## Tabulated formation energy and mean nearest-neighbour distance of crystals of space group R3m

The table below lists the formation energy and mean nearest-neighbour distance of 15 crystals of space group R3m, as calculated with rVV10 in the unnamed code. Unlike the other columns, the mean atomic mass derives from the chemical formula alone.

```json
[
  {"crystal": "ZnIn2P2Cl2", "formation energy (eV/atom)": -0.417, "mean nearest-neighbour distance (Å)": 2.60, "mean atomic mass (u)": 61.12},
  {"crystal": "GeBi2Se4", "formation energy (eV/atom)": -0.315, "mean nearest-neighbour distance (Å)": 2.87, "mean atomic mass (u)": 115.21},
  {"crystal": "ZnIn2P2I2", "formation energy (eV/atom)": -0.271, "mean nearest-neighbour distance (Å)": 2.69, "mean atomic mass (u)": 87.25},
  {"crystal": "ZnIn2P2Br2", "formation energy (eV/atom)": -0.359, "mean nearest-neighbour distance (Å)": 2.61, "mean atomic mass (u)": 73.83},
  {"crystal": "ScGaGeS4", "formation energy (eV/atom)": -1.045, "mean nearest-neighbour distance (Å)": 2.49, "mean atomic mass (u)": 45.08},
  {"crystal": "In2GeTe4", "formation energy (eV/atom)": -0.203, "mean nearest-neighbour distance (Å)": 2.96, "mean atomic mass (u)": 116.10},
  {"crystal": "Ge2BiSbSe5", "formation energy (eV/atom)": -0.269, "mean nearest-neighbour distance (Å)": 2.80, "mean atomic mass (u)": 96.76},
  {"crystal": "Sc2GeS4", "formation energy (eV/atom)": -1.544, "mean nearest-neighbour distance (Å)": 2.52, "mean atomic mass (u)": 41.54},
  {"crystal": "Zn2In2S5", "formation energy (eV/atom)": -0.721, "mean nearest-neighbour distance (Å)": 2.42, "mean atomic mass (u)": 57.86},
  {"crystal": "AlInTe2Se", "formation energy (eV/atom)": -0.329, "mean nearest-neighbour distance (Å)": 2.83, "mean atomic mass (u)": 95.19},
  {"crystal": "ZnSnTeSe", "formation energy (eV/atom)": -0.330, "mean nearest-neighbour distance (Å)": 2.73, "mean atomic mass (u)": 97.67},
  {"crystal": "GaSe", "formation energy (eV/atom)": -0.559, "mean nearest-neighbour distance (Å)": 2.50, "mean atomic mass (u)": 74.35},
  {"crystal": "Ga2TeSe2", "formation energy (eV/atom)": -0.294, "mean nearest-neighbour distance (Å)": 2.69, "mean atomic mass (u)": 85.00},
  {"crystal": "SnPbTeSe", "formation energy (eV/atom)": -0.434, "mean nearest-neighbour distance (Å)": 3.13, "mean atomic mass (u)": 133.12},
  {"crystal": "GaInTe2Se", "formation energy (eV/atom)": -0.234, "mean nearest-neighbour distance (Å)": 2.88, "mean atomic mass (u)": 103.74}
]
```

As a rule, though not without exceptions, the crystals with the larger mean nearest-neighbour distance are also those with the higher formation energy. This does not hold for SnPbTeSe and ZnIn2P2I2. The mean nearest-neighbour distance is 3.13 Å for SnPbTeSe and 2.69 Å for ZnIn2P2I2, whereas the formation energy is -0.434 eV/atom for SnPbTeSe and -0.271 eV/atom for ZnIn2P2I2, so that the formation energy of SnPbTeSe is lower. Sc2GeS4 and GaSe have almost equal mean nearest-neighbour distances, 2.52 Å and 2.50 Å. Their formation energies, however, are clearly different: -1.544 eV/atom and -0.559 eV/atom. Of the crystals in the table, In2GeTe4 has the highest formation energy, at -0.203 eV/atom, and Sc2GeS4 has the lowest, at -1.544 eV/atom. The 3 crystals that contain sulfur have a mean formation energy of -1.103 eV/atom, compared with -0.335 eV/atom for the remaining crystals.